**Table of volume per atom and density for crystals of two elements**

The table lists the calculated volume per atom and density of 17 crystals of two elements, obtained with MACE-MPA-0 in MACE. The mean atomic mass is not computed but derived from the chemical formula.

| crystal | structure | mean atomic mass (u) | volume per atom (Å³) | density (g/cm³) |
|---|---|---|---|---|
| SiO2 | P1 | 20.03 | 17.540 | 1.9 |
| Al5Ru | Amm2 | 39.33 | 15.059 | 4.3 |
| SiSn | wurtzite | 73.40 | 27.373 | 4.5 |
| SiSn | R3m | 73.40 | 27.344 | 4.5 |
| Nb2O5 | Cm | 37.97 | 13.546 | 4.7 |
| GdMg | CsCl type | 90.78 | 27.926 | 5.4 |
| NbSi2 | I4/mmm | 49.69 | 14.718 | 5.6 |
| MgSb2 | I4/mcm | 89.27 | 25.284 | 5.9 |
| TiCu | P4/nmm | 55.71 | 14.410 | 6.4 |
| Mn3Ga4 | Immm | 63.39 | 14.435 | 7.3 |
| MnGa | CsCl type | 62.33 | 13.814 | 7.5 |
| Ni4N | Pm-3m | 49.76 | 10.031 | 8.2 |
| FeAg | R-3m | 81.86 | 15.115 | 9.0 |
| IrTe2 | CdI2 type | 149.14 | 25.433 | 9.7 |
| Ga3Pd7 | C2/m | 95.41 | 15.135 | 10.5 |
| CuPd2 | I4/mmm | 92.13 | 14.388 | 10.6 |
| AlRe2 | I4/mmm | 133.13 | 14.269 | 15.5 |

As a tendency, a higher mean atomic mass is found together with a higher density. Against this tendency, Ni4N has a higher density than GdMg (8.2 g/cm³ and 5.4 g/cm³) and still a lower mean atomic mass (49.76 u and 90.78 u). The lower density of GdMg relative to Ni4N, despite heavier atoms, follows from its larger volume per atom: 27.926 Å³ for GdMg and 10.031 Å³ for Ni4N. Among these crystals, AlRe2 has the highest density, at 15.5 g/cm³, and SiO2 the lowest density, at 1.9 g/cm³. Averaged over the 4 crystals that contain silicon, the density is 4.1 g/cm³. The remaining crystals average 8.1 g/cm³.